**Crystals of space group C2: calculated mean nearest-neighbour distance and band gap**

This table gives mean nearest-neighbour distance and band gap for 9 crystals of space group C2. The values are not measured. They were calculated with PBE, using CP2K. PBE usually gives band gaps that are smaller than measured ones. Keep in mind that a calculated crystal is not necessarily one that can be made. Some of the crystals here exist only on paper.

```
crystal     mean nearest-neighbour distance (Å)  band gap (eV)
HfTiSi2Ge2                                2.649           0.00
ScTaGePb3                                 2.943           0.00
W2MoSi3Ge3                                2.624           0.00
MgZn4CdO6                                 2.022           0.69
Al2B3As5                                  2.183           1.02
ScInN2                                    2.266           1.65
Lu2Y2S5O                                  2.482           2.32
ZrTi2O6                                   1.839           3.64
ScAlSi2O7                                 1.705           4.53
```

Among these crystals, the mean nearest-neighbour distance ranges from 1.705 Å for ScAlSi2O7 to 2.943 Å for ScTaGePb3. The mean nearest-neighbour distance and the band gap tend to move in opposite directions: a larger mean nearest-neighbour distance usually goes with a smaller band gap. Compare Lu2Y2S5O and MgZn4CdO6. Lu2Y2S5O has the larger mean nearest-neighbour distance, 2.482 Å against 2.022 Å. Its band gap, however, is larger: 2.32 eV against 0.69 eV.